Selected crystals that contain iron and their calculated maximum atomic spin moment and degree of spin polarisation near the Fermi level

This table gives calculated values of the maximum atomic spin moment and degree of spin polarisation near the Fermi level for 14 crystals that contain iron. The calculations used PBE and were carried out in FLEUR. Structural relaxation preceded these calculations and was performed with PBEsol. The mean atomic mass requires no calculation of the crystal, since it is fixed by the chemical formula.

\begin{tabular}{lrrr}
\hline
crystal & max. spin moment of an atom (μB) & mean atomic mass (u) & degree of spin polarisation (\%) \\
\hline
BaFe2BiP (I4mm) & 0.23 & 98 & 22 \\
FeCo2Pt (Pmmm) & 2.68 & 92 & 54 \\
Fe3Pt (P4/mmm) & 2.79 & 91 & 60 \\
In2Fe3 (R-3m) & 2.08 & 79 & 46 \\
MnFe2Ni2Pd3 (Amm2) & 3.49 & 75 & 65 \\
Ga6FeMo (C2/m) & 2.06 & 71 & 39 \\
Fe3Co2Pd (P4/mmm) & 2.84 & 65 & 56 \\
Fe5Co4Pd (P4/m) & 2.78 & 62 & 69 \\
GaFe3 (Cu3Au type) & 2.37 & 59 & 16 \\
GaFe3 (Fm-3m) & 2.39 & 59 & 40 \\
Fe2CoNi (Cmcm) & 2.67 & 57 & 62 \\
VFe (CsCl type) & 0.98 & 53 & 62 \\
KFeF3 (cubic perovskite) & 3.57 & 30 & 100 \\
Al2FeB6 (C2/m) & 1.97 & 19 & 10 \\
\hline
\end{tabular}

In general, the maximum atomic spin moment tends to be larger where the degree of spin polarisation near the Fermi level is higher. One deviation concerns VFe and GaFe3 (Fm-3m). The degree of spin polarisation near the Fermi level is higher for VFe, at 62 % against 40 %, but the maximum atomic spin moment of VFe, 0.98 μB, is smaller than that of GaFe3 (Fm-3m), 2.39 μB. A further exception is found for Fe2CoNi and Fe3Co2Pd: Fe2CoNi has the higher degree of spin polarisation near the Fermi level of the two (62 % against 56 %), yet its maximum atomic spin moment of 2.67 μB is smaller than that of Fe3Co2Pd (2.84 μB). Among the crystals in the table, 3 contain palladium. Their mean maximum atomic spin moment is 3.04 μB, compared with 2.16 μB for the remainder. The values of the maximum atomic spin moment span the interval between 0.23 μB, found for BaFe2BiP, and 3.57 μB, found for KFeF3.